**Table: density and mean nearest-neighbour distance for crystals that contain selenium**

Runs with r2SCAN+D3(BJ) in the unnamed plane-wave code give the density and mean nearest-neighbour distance of 15 crystals that contain selenium shown below. The formula alone fixes the mean atomic mass, so no calculation enters that column.

| crystal | density (g/cm³) | mean atomic mass (u) | mean nearest-neighbour distance (Å) |
|---|---|---|---|
| Sb2As2Te3Se3 (C2/m) | 6.0 | 101.3 | 2.747 |
| InSe (R3m) | 5.4 | 96.9 | 2.643 |
| Zr3PtSe8 (P-3m1) | 6.2 | 91.7 | 2.615 |
| PdTeSe (P-3m1) | 7.8 | 104.3 | 2.606 |
| ZrHf3Se12 (Cm) | 6.9 | 98.4 | 2.531 |
| MoSe2 (R3m) | 6.9 | 84.6 | 2.525 |
| PtSn2Se2S4 (C2/m) | 5.8 | 79.9 | 2.483 |
| NbMoSeS3 (P3m1) | 5.2 | 60.7 | 2.457 |
| Zn5Te2Se2S (R3m) | 5.4 | 77.2 | 2.456 |
| Mo2SeS3 (P3m1) | 5.5 | 61.2 | 2.422 |
| Ga2Se5 (C2/m) | 5.1 | 76.3 | 2.420 |
| Si4Se7S (P3m1) | 4.6 | 58.1 | 2.412 |
| CdAsSe3 (R-3) | 5.5 | 84.8 | 2.412 |
| Zn3BeSe4 (P-43m) | 5.2 | 65.1 | 2.323 |
| Bi2SeO5 (Aem2) | 7.6 | 72.1 | 1.928 |

As a rule, where the mean nearest-neighbour distance is larger, the mean atomic mass is higher too. Exceptions exist, among them NbMoSeS3 and CdAsSe3. The mean nearest-neighbour distance of NbMoSeS3 is larger (2.457 Å versus 2.412 Å), while its mean atomic mass is lower (60.7 u versus 84.8 u). The mean nearest-neighbour distance ranges from 1.928 Å for Bi2SeO5 to 2.747 Å for Sb2As2Te3Se3.